On the mean nearest-neighbour distance and density of crystals that contain tin

Set out below are the mean nearest-neighbour distance and density of 10 crystals that contain tin. Every value was calculated with SIESTA 5.4.2, using PW91.

| crystal | mean nearest-neighbour distance (Å) | density (g/cm³) |
|---|---|---|
| SnO2 (P1) | 1.99 | 3.139 |
| HfSnO4 (I4_1/a) | 2.05 | 8.513 |
| Zn2HgSn3P6 (P-4m2) | 2.49 | 4.907 |
| SiSn (P-3m1) | 2.58 | 4.344 |
| SiSn (Imm2) | 2.59 | 4.309 |
| Cu3Pd3Sn2 (R-3m) | 2.69 | 9.944 |
| Zr5Sn3 (P6_3/mcm) | 2.93 | 7.310 |
| Sc5Sn3 (P6_3/mcm) | 2.93 | 5.092 |
| Cs2Sn2Br3Cl3 (Amm2) | 2.99 | 3.882 |
| Li2In3Sn2Pb (Pmmm) | 3.25 | 6.519 |

No evident connection between the mean nearest-neighbour distance and the density emerges from these values. The density ranges from 3.139 g/cm³ for SnO2 to 9.944 g/cm³ for Cu3Pd3Sn2.